Oxygen vacancies, calculated outward shift of the neighbours, maximum shift of a host atom and gap between filled and empty levels

Values of outward shift of the neighbours, maximum shift of a host atom and gap between filled and empty levels for 12 oxygen vacancies are given below. They were calculated with VASP 6.6.1 at the LDA level.

```
crystal,crystal structure,defect,mean outward shift of neighbours (Å),max. shift of a host atom (Å),gap between filled and empty levels (eV)
ScInCu2O4,P-3m1,"O vacancy (site 2 of 2), cell of 31 atoms",-0.328,0.328,1.54
SiGeN2O,Cm,"O vacancy (next to 2 Ge), cell of 29 atoms",-0.271,0.306,3.22
Mg3Zn2CdO6,P3m1,"O vacancy (next to 1 Mg and 3 Zn), cell of 35 atoms",-0.124,0.160,0.59
MgZnO2,P-4m2,"O vacancy, cell of 31 atoms",-0.109,0.252,2.21
ZnAl2O4,spinel,"O vacancy, cell of 27 atoms",-0.092,0.440,2.66
Ca2Pt3O8,R-3m,"O vacancy (3-fold site), cell of 25 atoms",-0.067,0.070,0.00
YNbO4,P2_1,"O vacancy (next to 2 Nb, 4 O and 2 Y), cell of 23 atoms",-0.053,0.202,0.09
InGaZnO4,R3m,"O vacancy (next to 1 Ga and 3 In), cell of 27 atoms",-0.017,0.096,0.49
Li2TaSbO6,R3,"O vacancy (site 2 of 2), cell of 39 atoms",0.046,0.424,1.69
Ba2SrTi3O9,P4mm,"O vacancy (site 3 of 6), cell of 29 atoms",0.108,0.119,0.00
PbTiO3,P4mm,"O vacancy (next to 2 Ti), cell of 29 atoms",0.117,0.134,0.00
WO3,P4/nmm,"O vacancy (next to 2 W), −0.8% biaxial strain in the (001) plane, cell of 31 atoms",0.121,0.213,0.00
```

In most cases, the crystal with the larger gap between filled and empty levels also has the larger maximum shift of a host atom. The tendency does not hold for the O vacancy in InGaZnO4 and the O vacancy in WO3. Here the O vacancy in InGaZnO4 has the larger gap between filled and empty levels, 0.49 eV against 0.00 eV, but a smaller maximum shift of a host atom, 0.096 Å against 0.213 Å. The O vacancy in SiGeN2O and the O vacancy in Li2TaSbO6 also break the trend. The gap between filled and empty levels is larger for the O vacancy in SiGeN2O: 3.22 eV against 1.69 eV. The maximum shift of a host atom of the O vacancy in SiGeN2O is nevertheless smaller than that of the O vacancy in Li2TaSbO6, at 0.306 Å against 0.424 Å.